Listed here are 13 crystals of space group P-1 together with their band gap and mean nearest-neighbour distance. The values come from PBE calculations run in VASP 6.6.1. The mean atomic mass comes from the formula of each crystal rather than from the calculations.

```
crystal         band gap (eV)  mean nearest-neighbour distance (Å)  mean atomic mass (u)
V2PbP4O14                 0.2                                 1.62                 31.28
Li3AlMo2As2O14            2.8                                 1.80                 27.89
Li3GaMo2As2O14            2.9                                 1.80                 29.83
Li3InMo2As2O14            2.9                                 1.81                 31.88
ZrTi2GeO8                 1.4                                 1.95                 32.30
LiMnO2                    1.2                                 1.96                 23.47
AgSnF6                    0.0                                 2.02                 42.57
ZrHf2TiO8                 2.4                                 2.03                 52.01
YSc4Al4InN10              1.0                                 2.13                 31.58
Sc8AlInN10                0.5                                 2.20                 32.08
CuWS4                     0.0                                 2.26                 62.60
Cd2CoNiSb8                0.0                                 2.60                109.71
PdBiSb                    0.0                                 2.81                145.72
```

The mean nearest-neighbour distance is largest for PdBiSb and smallest for V2PbP4O14, with values of 2.81 Å and 1.62 Å. On the whole, the mean atomic mass and the mean nearest-neighbour distance rise together: a higher mean atomic mass mostly goes with a larger mean nearest-neighbour distance. The trend does not hold for V2PbP4O14 and LiMnO2. Although V2PbP4O14 has a higher mean atomic mass (31.28 u versus 23.47 u), its mean nearest-neighbour distance is smaller, at 1.62 Å compared with 1.96 Å. The crystals V2PbP4O14 and YSc4Al4InN10 have nearly the same mean atomic mass (31.28 u and 31.58 u), but clearly different values of the mean nearest-neighbour distance: 1.62 Å and 2.13 Å.

As is common for PBE, the calculated band gaps are likely smaller than measured ones.